The following table covers 15 crystals of space group R-3m and gives their formation energy, elastic constant C33 and mean nearest-neighbour distance as calculated with PET-OMat-S in UPET 0.3.1.

| crystal | formation energy (eV/atom) | C33 (GPa) | mean nearest-neighbour distance (Å) |
|---|---|---|---|
| Sn6BiAs3 | 0.162 | 34 | 2.9621 |
| Bi2TeSe | -0.118 | 44 | 3.1126 |
| Sn2SeS | -0.429 | 64 | 2.9573 |
| Ag2Bi2SeS3 | -0.225 | 67 | 2.8192 |
| SnSb2Te2Se2 | -0.118 | 69 | 2.9739 |
| Li4InAgPb2 | -0.269 | 70 | 2.8825 |
| Li4InAgSi2 | -0.142 | 104 | 2.6638 |
| BeSnSe2 | -0.272 | 128 | 2.6503 |
| ScVAs2 | -0.754 | 138 | 2.5905 |
| LaNdH6 | -0.579 | 186 | 2.3557 |
| FeNiSi4 | -0.350 | 215 | 2.3158 |
| Li2Al4NiPt | -0.651 | 250 | 2.5492 |
| VCoSi4 | -0.279 | 274 | 2.3519 |
| TaNb4N5 | -0.909 | 309 | 2.2102 |
| MgSnN2 | -0.313 | 315 | 2.2477 |

- Crystals with a larger mean nearest-neighbour distance mostly have a lower elastic constant C33.
- The trend fails for SnSb2Te2Se2 against Sn2SeS: SnSb2Te2Se2 leads in mean nearest-neighbour distance (2.9739 Å against 2.9573 Å), but its elastic constant C33 is higher (69 GPa against 64 GPa).
- Splitting the table, the 3 crystals that contain bismuth give a mean elastic constant C33 of 48 GPa, the remaining ones 177 GPa.
- At 315 GPa, the elastic constant C33 of MgSnN2 is the highest in the set. Sn6BiAs3 has the lowest, 34 GPa.